For 7 crystals that contain platinum, the Young's modulus, elastic constant C12 and Debye temperature were calculated with PET-OMat-S. The calculations were run in UPET 0.3.1, and the results are collected in the table.

| crystal | structure | Young's modulus (GPa) | C12 (GPa) | elastic Debye temperature (K) |
|---|---|---|---|---|
| PtTe2 | Pa-3 | 52.0 | 75.0 | 157 |
| TaTlPt | half-Heusler | 142.4 | 116.5 | 226 |
| Sc4GaPt3 | R-3m | 83.0 | 99.2 | 227 |
| AlCuPt | P3m1 | 130.7 | 110.0 | 289 |
| Fe6CuPt | P4/mmm | 118.8 | 111.2 | 304 |
| AlNiPt | I4mm | 169.1 | 151.4 | 327 |
| CuPtIrRu | P4mm | 300.5 | 110.0 | 368 |

Of all crystals in the table, PtTe2 has the lowest elastic constant C12 (75.0 GPa) and AlNiPt the highest (151.4 GPa). Crystals with a higher elastic constant C12 tend to have a higher Young's modulus as well. TaTlPt and CuPtIrRu go against this. Although the elastic constant C12 of TaTlPt (116.5 GPa) is higher than that of CuPtIrRu (110.0 GPa), a lower Young's modulus is obtained for TaTlPt: 142.4 GPa against 300.5 GPa.